## Computed formation energy, mean nearest-neighbour distance and density for a set of crystals of space group I4/mmm

In the table, 8 crystals of space group I4/mmm are listed together with their formation energy, mean nearest-neighbour distance and density, obtained from MACE-MPA-0 calculations performed in MACE 0.3.16. Unlike the other columns, the mean atomic mass is obtained directly from the composition.

| crystal | formation energy (eV/atom) | mean nearest-neighbour distance (Å) | mean atomic mass (u) | density (g/cm³) |
|---|---|---|---|---|
| LaC2 | -0.265 | 1.741 | 54.3 | 5.254 |
| YNi2B2C | -0.539 | 1.858 | 40.0 | 6.126 |
| Ba2SrCaNb4O12 | -2.885 | 2.208 | 48.3 | 5.805 |
| Zr3HfO8 | -3.504 | 2.213 | 48.3 | 7.105 |
| Hf2WC3 | -0.635 | 2.240 | 96.1 | 13.628 |
| Ba2SnO4 | -2.473 | 2.263 | 65.3 | 6.376 |
| Re3Mo | 0.141 | 2.794 | 163.6 | 17.597 |
| La2Sb | -0.917 | 3.320 | 133.2 | 6.731 |

A broad positive relation between mean atomic mass and mean nearest-neighbour distance is observed: a higher mean atomic mass mostly goes with a larger mean nearest-neighbour distance. A counterexample is LaC2, whose mean atomic mass (54.3 u) is higher than that of Ba2SrCaNb4O12 (48.3 u) but whose mean nearest-neighbour distance (1.741 Å) is smaller than the value for Ba2SrCaNb4O12 (2.208 Å). The mean nearest-neighbour distances range from 1.741 Å for LaC2 to 3.320 Å for La2Sb.